## Formation energy, volume per atom and density of states near the Fermi level for a set of crystals that contain copper

The formation energy, volume per atom and density of states near the Fermi level of 11 crystals that contain copper were computed with PBEsol in VASP. The table collects the results. Mean atomic masses are taken from the formulas, not from the calculations.

```
crystal             formation energy (eV/atom)  mean atomic mass (u)  volume per atom (Å³)  DOS within 0.2 eV of the Fermi level (states/eV per atom)
La2Cu2SnPb (P-6m2)                      -0.512                121.80                24.430                                                      0.302
ZnCu2Ge (Heusler)                        0.074                 66.28                13.275                                                      0.321
Cd2CuAuSi2 (F222)                        0.154                 90.25                17.138                                                      0.352
TaCuS3 (Amm2)                           -0.495                 68.14                17.232                                                      0.409
Al4CoCu (P4/mmm)                        -0.225                 38.40                15.252                                                      0.489
Al2Ni2Cu3Pt3 (Pm)                       -0.224                 94.72                12.976                                                      0.752
Cu2AgIr (Pmm2)                           0.257                106.80                13.622                                                      0.761
CoCuAg2 (P4/mmm)                         0.297                 84.55                13.862                                                      0.874
CoNiCu2 (R-3m)                           0.080                 61.18                10.825                                                      0.950
CoCu (Cm)                                0.135                 61.24                10.867                                                      0.979
InCo3CuAg (P3m1)                         0.355                 77.17                13.070                                                      1.441
```

Of all entries, La2Cu2SnPb has the largest volume per atom (24.430 Å³). CoNiCu2 has the smallest (10.825 Å³). The density of states near the Fermi level tends to be lower in crystals whose volume per atom is larger. The tendency does not hold for Al4CoCu and ZnCu2Ge. Although the volume per atom of Al4CoCu is larger (15.252 Å³ against 13.275 Å³), its density of states near the Fermi level is higher (0.489 states/eV per atom against 0.321 states/eV per atom). CoCuAg2 and Al2Ni2Cu3Pt3 are also an exception. CoCuAg2 has the larger volume per atom (13.862 Å³ against 12.976 Å³), yet its density of states near the Fermi level is higher (0.874 states/eV per atom against 0.752 states/eV per atom). Although Al2Ni2Cu3Pt3 and InCo3CuAg have similar volumes per atom, 12.976 Å³ and 13.070 Å³, their densities of states near the Fermi level of 0.752 states/eV per atom and 1.441 states/eV per atom are clearly different.